What follows are calculated degree of spin polarisation near the Fermi level, Fermi velocity and net spin moment per atom for 9 crystals that contain rhodium. I did the calculations in SIESTA at the vdW-DF-cx level. All structures had been relaxed with PBEsol first, and I used them as they were.

```
crystal  structure  degree of spin polarisation (%)  mean Fermi velocity (×10⁵ m/s)  net moment per atom (μB)
Co2RhRu       P3m1                             4.75                            3.62                     0.725
CoRh          R-3m                            10.80                            3.51                     0.991
Co2RhIr       P3m1                             3.88                            3.51                     0.814
Co2RhMo       P3m1                            18.90                            3.18                     0.610
CoRh       WC type                             5.04                            3.17                     1.077
CoRh     CsCl type                            52.03                            2.77                     1.481
Co3Rh         R-3m                            29.95                            2.76                     1.326
Co2NiRh       P3m1                            29.37                            2.74                     1.135
CoRh          C2/m                             2.94                            2.74                     0.801
```

Of all the crystals here, CoRh (CsCl type) has the highest degree of spin polarisation near the Fermi level, 52.03 %, and CoRh (C2/m) the lowest degree of spin polarisation near the Fermi level, 2.94 %. There is a loose tendency for crystals with a larger net spin moment per atom to have a higher degree of spin polarisation near the Fermi level too. One case that goes against this is Co2RhIr and Co2RhMo: Co2RhIr has the larger net spin moment per atom of the two (0.814 μB against 0.610 μB), yet its degree of spin polarisation near the Fermi level of 3.88 % is lower than the 18.90 % of Co2RhMo.